This section turns to 8 crystals that contain tin, whose Fermi velocity and density of states near the Fermi level were computed with r2SCAN as implemented in VASP and are listed in the table that follows. Before these calculations were carried out, the crystal structures had been relaxed with a different method, PBEsol. Unlike the other columns, the mean atomic mass is not calculated but simply follows from the formula of each crystal.

| crystal | mean atomic mass (u) | mean Fermi velocity (×10⁵ m/s) | DOS within 0.2 eV of the Fermi level (states/eV per atom) |
|---|---|---|---|
| KSnS2 (R-3m) | 55 | 2.5 | 0.756 |
| MnFeCoSn (F-43m) | 72 | 2.7 | 1.033 |
| CoSn (NiAs type) | 89 | 3.7 | 0.817 |
| MoGeSnC (Pmm2) | 75 | 4.9 | 0.451 |
| TaGeSnC (Pmm2) | 96 | 5.2 | 0.453 |
| HfGeSnC (R3m) | 95 | 7.6 | 0.351 |
| LiMgPtSn (F-43m) | 86 | 10.2 | 0.257 |
| LiMgPdSn (F-43m) | 64 | 10.3 | 0.254 |

Of all the crystals listed, MnFeCoSn shows the highest density of states near the Fermi level (1.033 states/eV per atom), while the lowest density of states near the Fermi level belongs to LiMgPdSn (0.254 states/eV per atom). Broadly speaking, the density of states near the Fermi level falls as the Fermi velocity rises in this set, so that crystals with a higher Fermi velocity mostly show a lower density of states near the Fermi level. MnFeCoSn runs against this tendency: its Fermi velocity of 2.7 ×10⁵ m/s is higher than that of KSnS2 (2.5 ×10⁵ m/s), yet its density of states near the Fermi level, 1.033 states/eV per atom, is higher than the 0.756 states/eV per atom found for KSnS2.